Here are band gap, effective electron mass and effective hole mass for 16 crystals of space group C2/m. None of these are measured. They were calculated with r2SCAN in the unnamed code. These calculations do not show whether all of these crystals can be made. Some exist only on paper.

```
crystal       band gap (eV)  electron mass (mₑ)  hole mass (mₑ)
Tl2BiSbTe4             0.47               0.122           0.138
BeSn2Pb3Te6            0.32               0.169           0.227
YAlGa6N8               0.59               0.217           0.439
YSc8AlGa2N12           0.75               0.281           0.356
SiGe2SnO8              2.76               0.288           1.392
Cd4PbS5                1.00               0.307           0.496
YSc8Ga2InN12           0.83               0.311           0.403
HfSnPb2O6              2.83               0.331           1.015
Y2Sc2InN5              1.15               0.372           0.604
Cd2P2O7                3.74               0.422           1.470
YS2                    2.21               0.444           0.945
Ba2Nb2O7               4.81               0.578           2.764
K2WO4                  5.24               0.592           3.129
Ba3MoO6                2.35               0.879           1.863
Cs2CuAgO2              1.41               0.983           0.818
Sc2Si2O7               4.95               1.977           3.109
```

There is a tendency here. A larger effective hole mass mostly means a larger effective electron mass. The tendency does not hold for SiGe2SnO8 and Y2Sc2InN5. The effective hole mass is 1.392 mₑ for SiGe2SnO8 and 0.604 mₑ for Y2Sc2InN5. The effective electron mass is 0.288 mₑ for SiGe2SnO8 and 0.372 mₑ for Y2Sc2InN5, so smaller for SiGe2SnO8. The effective hole mass of K2WO4 is 3.129 mₑ. For Sc2Si2O7, it is 3.109 mₑ, nearly the same. But the effective electron mass values are 0.592 mₑ and 1.977 mₑ.